MACE-MPA-0+D3(BJ) calculations in MACE 0.3.16 give the lattice parameter c and volume per atom of the 6 crystals of space group P4/nbm listed here. The mean atomic mass follows directly from each formula.

| crystal | c (Å) | mean atomic mass (u) | volume per atom (Å³) |
|---|---|---|---|
| ZrSiO4 | 4.5660 | 31 | 10.0 |
| ZrGeO4 | 4.7792 | 38 | 10.6 |
| HfTiO4 | 4.8838 | 48 | 10.4 |
| ZrTiO4 | 4.9156 | 34 | 10.7 |
| ZrTiS4 | 5.9638 | 45 | 19.1 |
| ZrTiSe4 | 6.2198 | 76 | 22.2 |

The largest volume per atom in the table belongs to ZrTiSe4, 22.2 Å³, the smallest to ZrSiO4, 10.0 Å³. Crystals with a larger volume per atom mostly have a larger lattice parameter c as well. Compare ZrGeO4 with HfTiO4: volume per atom 10.6 Å³ against 10.4 Å³, lattice parameter c 4.7792 Å against 4.8838 Å. The volume per atom of ZrGeO4 is larger, and still its lattice parameter c is smaller. In the series ZrTiO4 10.7 Å³, ZrTiS4 19.1 Å³, ZrTiSe4 22.2 Å³, one element moves down its group and the volume per atom rises at each step.